# A table of density and volume per atom for crystals with the rock-salt structure that contain tantalum

For 16 crystals with the rock-salt structure that contain tantalum, we calculate the density and volume per atom with PBE, running the calculations in VASP, and collect the results in the table below. One column, the mean atomic mass, stands apart: the formula determines it, not the calculations.

```
crystal  density (g/cm³)  volume per atom (Å³)  mean atomic mass (u)
TaW                 15.6                 19.44                 182.4
TaH                 15.0                 10.04                  91.0
TaC                 14.3                 11.24                  96.5
TaTl                13.9                 22.97                 192.7
TaPb                13.4                 23.97                 194.1
TaBi                13.1                 24.77                 195.0
TaF                 12.0                 13.84                 100.0
TaAs                11.6                 18.32                 127.9
TaBe                11.4                 13.86                  95.0
TaTe                11.1                 23.03                 154.3
TaSb                11.1                 22.60                 151.4
TaIn                11.1                 22.21                 147.9
TaBr                10.8                 19.99                 130.4
TaSi                10.2                 17.08                 104.5
TiTa                 9.8                 19.34                 114.4
TaAl                 9.4                 18.45                 104.0
```

TaBi has the largest volume per atom in the table, 24.77 Å³, while TaH has the smallest, 10.04 Å³. Where the volume per atom is larger, the mean atomic mass tends to be higher too. Compare TaSb with TaW. The volume per atom is larger for TaSb, 22.60 Å³ against 19.44 Å³, and still the mean atomic mass of TaSb is lower: 151.4 u against 182.4 u.